For 8 crystals of space group P-43m, we report the elastic constant C12, longitudinal speed of sound, Debye temperature and band gap as obtained from calculations with PBEsol, run in CP2K.

```
crystal	C12 (GPa)	longitudinal speed of sound (km/s)	elastic Debye temperature (K)	band gap (eV)
In4Sb3P	36	3.72	206.6	0.00
LiBF4	28	4.88	383.5	8.25
Al4SbAs3	47	5.42	348.1	0.67
Al4As3P	55	6.13	403.2	1.22
Si4Ge3C	65	6.77	497.9	0.00
Al4PN3	114	9.37	748.5	0.00
InB3N4	184	9.49	877.2	3.33
B4PN3	136	13.90	1510.8	1.56
```

The longitudinal speeds of sound and Debye temperatures in the table broadly rise together, so that a crystal with a higher longitudinal speed of sound usually also has a higher Debye temperature. An example that runs the other way is Al4SbAs3, whose longitudinal speed of sound of 5.42 km/s is higher than the 4.88 km/s of LiBF4, while its Debye temperature, 348.1 K, is lower than the 383.5 K found for LiBF4.